**Crystals that contain molybdenum, calculated density and volume per atom**

Values of density and volume per atom for 20 crystals that contain molybdenum are given below. They were calculated with CP2K at the optB88-vdW level. Mean atomic masses are given from the formula and are not calculation results.

| crystal | structure | density (g/cm³) | mean atomic mass (u) | volume per atom (Å³) |
|---|---|---|---|---|
| MoO3 | Ama2 | 3.888 | 35.99 | 15.37 |
| VMoC2 | R-3m | 7.276 | 42.73 | 9.75 |
| WMo2TeO12 | Cm | 4.995 | 43.46 | 14.45 |
| TiNbMoN3 | Amm2 | 7.492 | 46.46 | 10.30 |
| WMoO6 | P4/mmm | 5.632 | 46.97 | 13.85 |
| ZrMoS4 | P2/m | 4.398 | 52.57 | 19.85 |
| NbMoS4 | P-6m2 | 4.640 | 52.85 | 18.91 |
| MoS2 | R3m | 4.805 | 53.36 | 18.44 |
| Zr3NbWMoN6 | Cm | 8.689 | 60.87 | 11.63 |
| ReMoS4 | C2/m | 6.219 | 68.40 | 18.26 |
| TiMoGe2 | P-6m2 | 7.274 | 72.27 | 16.50 |
| NbW2MoSi6Ge2 | Pm | 8.221 | 72.53 | 14.65 |
| Mo3Se5S | P3m1 | 6.328 | 79.42 | 20.84 |
| MoSnSe4 | P-3m1 | 6.111 | 88.42 | 24.03 |
| WMoTe2S2 | P-6m2 | 7.402 | 99.85 | 22.40 |
| InMo | CsCl type | 9.444 | 105.38 | 18.53 |
| TaMoTe3S | P3m1 | 7.481 | 115.29 | 25.59 |
| WMoTe3S | P3m1 | 7.793 | 115.77 | 24.67 |
| MoTe2 | R3m | 7.135 | 117.05 | 27.24 |
| W3Mo | Fm-3m | 16.794 | 161.87 | 16.00 |

In most cases, the crystal with the higher mean atomic mass also has the larger volume per atom. An exception: W3Mo has a higher mean atomic mass than Mo3Se5S (161.87 u against 79.42 u), yet its volume per atom of 16.00 Å³ is smaller than the 20.84 Å³ of Mo3Se5S.